### Computed ionisation energy, electron affinity and minimum direct gap in films with (10-10) faces that contain nitrogen

The table below lists the ionisation energy, electron affinity and minimum direct gap of 11 films with (10-10) faces that contain nitrogen, which I calculated with HSE06 in VASP 6.6.1. These values rest on structures that had already been relaxed, using PBEsol rather than the present method.

```
crystal	crystal structure	film	ionisation energy (eV)	electron affinity (eV)	minimum direct gap (eV)
InN(10-10)	wurtzite	6.1 Å	5.74	4.37	1.4
Sc5AlN6(10-10)	P31m	5.4 Å	3.56	1.78	1.8
BN(10-10)	wurtzite	13.2 Å	7.30	2.04	6.1
Sc2Al3GaN6(10-10)	–	9 Å, Sc at the surface	4.45	1.56	2.9
Al5GaN6(10-10)	–	9 Å, Al at the surface	6.68	2.59	4.1
Al4As3N(10-10)	–	14 Å, N at the surface	5.22	3.58	1.6
ScAlN2(10-10)	R-3m	5.3 Å	5.03	3.85	1.3
Sn3N4(10-10)	P6_3/m	7.6 Å	6.43	6.01	0.9
Al3GaIn2N6(10-10)	–	9 Å, In at the surface	5.80	3.60	2.2
AlN(10-10)	wurtzite	10.8 Å	6.50	2.64	3.9
GaInN2(10-10)	R-3m	5.4 Å	4.85	4.60	0.3
```

As a rough rule, the larger the minimum direct gap, the smaller the electron affinity, with some exceptions. Not every pair fits. For AlN(10-10) and Sc5AlN6(10-10) the minimum direct gap is 3.9 eV and 1.8 eV, the electron affinity 2.64 eV and 1.78 eV, so AlN(10-10) has the larger electron affinity in spite of its larger minimum direct gap.